Computed maximum atomic spin moment, change in volume per atom and maximum gap near the Fermi level across a set of point defects in crystals that contain sulfur

All values of maximum atomic spin moment, change in volume per atom and maximum gap near the Fermi level in this table come from r2SCAN+D4 calculations performed with the unnamed plane-wave code on 8 point defects in crystals that contain sulfur.

```
crystal	crystal structure	defect	max. spin moment of an atom (μB)	change in volume (%)	max. gap near the Fermi level (eV)
Mg2Zn3S5	R3m	Sb-doped, cell of 40 atoms	0.23	1.61	1.3
ZnAg2SiS4	Pc	In-doped, cell of 32 atoms	0.22	2.18	1.2
In2S3	R-3c	Sb-doped, cell of 40 atoms	0.32	2.03	0.4
MgS	rock salt	3.7% As	0.32	0.81	2.6
BaAl2Se2S2	Cccm	As-doped, cell of 28 atoms	0.39	0.79	2.2
SiS2	I-42d	In-doped, cell of 48 atoms	0.08	1.30	3.3
Ga2S3	Cc	As-doped, cell of 40 atoms	0.39	0.74	1.6
P2S7	P-1	Sb-doped, cell of 36 atoms	0.31	1.93	1.1
```

The smallest change in volume per atom is found for As-doped Ga2S3 (0.74 %), the largest change in volume per atom for In-doped ZnAg2SiS4 (2.18 %). There is a general tendency for the maximum gap near the Fermi level to be smaller where the change in volume per atom is larger. This does not hold for In-doped SiS2 compared with As-doped Ga2S3. With a larger change in volume per atom, 1.30 % versus 0.74 %, In-doped SiS2 nonetheless has a larger maximum gap near the Fermi level, 3.3 eV versus 1.6 eV.